The table below lists the pair interaction energy and density of states near the Fermi level of 7 point defects in crystals that contain niobium, all calculated with r2SCAN in the unnamed code.

```
crystal  crystal structure                                      defect  pair interaction energy, negative for attraction (eV)  DOS within 0.4 eV of the Fermi level (states/eV per atom)
NbAl6W              I4/mmm  close pair of Zn dopants, cell of 32 atoms                                                    0.2                                                      0.227
NbB                   Cmcm  close pair of Al dopants, cell of 28 atoms                                                   −0.1                                                      0.253
NbB2                P6/mmm    far pair of Al dopants, cell of 54 atoms                                                   −0.4                                                      0.333
Ta4NbC4               I4/m   close pair of S dopants, cell of 36 atoms                                                   −0.6                                                      0.335
Nb5C2N3                 Cm  close pair of Ta dopants, cell of 30 atoms                                                    0.0                                                      0.430
NbTe2                 C2/m    far pair of Se dopants, cell of 27 atoms                                                   −0.1                                                      0.431
NbS                WC type  close pair of Se dopants, cell of 36 atoms                                                   −0.1                                                      0.588
```

No crystal in the table has a pair interaction energy above that of NbAl6W (close pair of Zn dopants) (0.2 eV) or below that of Ta4NbC4 (close pair of S dopants) (−0.6 eV). We see no clear connection between the density of states near the Fermi level and the pair interaction energy in these crystals.